# Effective hole mass, minimum direct gap and effective electron mass of crystals of four elements

This table holds calculated effective hole mass, minimum direct gap and effective electron mass for 11 crystals of four elements. The method was mTASK, and the program VASP 6.6.1. The crystal structures had been relaxed beforehand with a different method, r2SCAN.

```
crystal             hole mass (mₑ)  minimum direct gap (eV)  electron mass (mₑ)
TiSi2GeO8 (Pm)                1.50                     2.43                1.21
LiHfAlPd (F-43m)              0.56                     1.81                0.99
ZrSi2GeO8 (Pm)                1.65                     2.88                0.82
HfSi2GeO8 (Pm)                1.58                     3.52                0.70
Li2TaBiO6 (R3)                2.72                     2.63                0.63
Ba2CdSe2F2 (P-4m2)            1.10                     3.54                0.42
AlAg2BS4 (I-4)                0.97                     3.79                0.42
Si2GeSnO8 (Pm)                1.38                     4.18                0.39
Al2InAsP2 (I-4m2)             0.32                     2.91                0.34
B3SbAsP (P3m1)                0.20                     1.89                0.30
AlGa2As2P (P3m1)              0.20                     2.17                0.12
```

The data show that a larger effective electron mass is usually found alongside a larger effective hole mass. An exception is found in Li2TaBiO6 and TiSi2GeO8: the effective hole mass of Li2TaBiO6 is larger (2.72 mₑ against 1.50 mₑ), but its effective electron mass of 0.63 mₑ is smaller than the 1.21 mₑ of TiSi2GeO8. The tendency is broken by Si2GeSnO8 and LiHfAlPd as well. The effective hole mass is larger for Si2GeSnO8 (1.38 mₑ) than for LiHfAlPd (0.56 mₑ), while the effective electron mass of Si2GeSnO8 (0.39 mₑ) is smaller than the effective electron mass of LiHfAlPd (0.99 mₑ). The series TiSi2GeO8 1.21 mₑ, ZrSi2GeO8 0.82 mₑ, HfSi2GeO8 0.70 mₑ replaces one element by the next heavier member of its group each time. The effective electron mass decreases at every step.